For 13 crystals of space group I-4m2, I calculated the density, transverse speed of sound, band gap and formation energy with LDA, using CP2K 2026.2. The values are collected below.

| crystal | density (g/cm³) | transverse speed of sound (km/s) | band gap (eV) | formation energy (eV/atom) |
|---|---|---|---|---|
| Hg5Se2S3 | 8.000 | 1.38 | 0.00 | −0.242 |
| GaIn2Sb2P | 5.538 | 2.29 | 0.00 | −0.129 |
| GaIn2Sb3 | 5.801 | 2.07 | 0.00 | −0.112 |
| Al2InP2N | 3.908 | 3.48 | 0.28 | −0.573 |
| Ga2CuPS2 | 4.458 | 3.16 | 0.37 | −0.616 |
| Cd3SeS2 | 5.231 | 1.83 | 0.65 | −0.618 |
| Al2BAs2P | 3.698 | 3.97 | 0.71 | −0.229 |
| Al2InAs2P | 4.189 | 3.03 | 1.20 | −0.419 |
| Al3SbAs2 | 4.024 | 3.09 | 1.24 | −0.370 |
| B3PN2 | 3.399 | 8.85 | 1.25 | −0.799 |
| Al5As2P3 | 3.001 | 3.94 | 1.39 | −0.575 |
| AlGa2N3 | 5.310 | 4.66 | 2.58 | −1.123 |
| Y2VAsO8 | 4.708 | 3.45 | 3.41 | −2.969 |

- Hg5Se2S3 shows the lowest transverse speed of sound (1.38 km/s), and B3PN2 the highest (8.85 km/s).
- As a rule, though not without exceptions, a higher density goes together with a lower transverse speed of sound in this table.
- Compare AlGa2N3 with Al3SbAs2. The density is 5.310 g/cm³ for AlGa2N3 and 4.024 g/cm³ for Al3SbAs2, so it is higher for AlGa2N3, yet the transverse speed of sound of AlGa2N3, 4.66 km/s, is higher than the 3.09 km/s of Al3SbAs2.
- For the 3 crystals that contain nitrogen, the transverse speed of sound averages 5.66 km/s. The remaining crystals average 2.82 km/s.

One should expect LDA band gaps to come out smaller than measured band gaps. The densities from LDA are usually slightly too high, since its volumes are slightly smaller than measured. Some of the crystals considered exist only on paper, and calculations of this type do not indicate which of them can be made.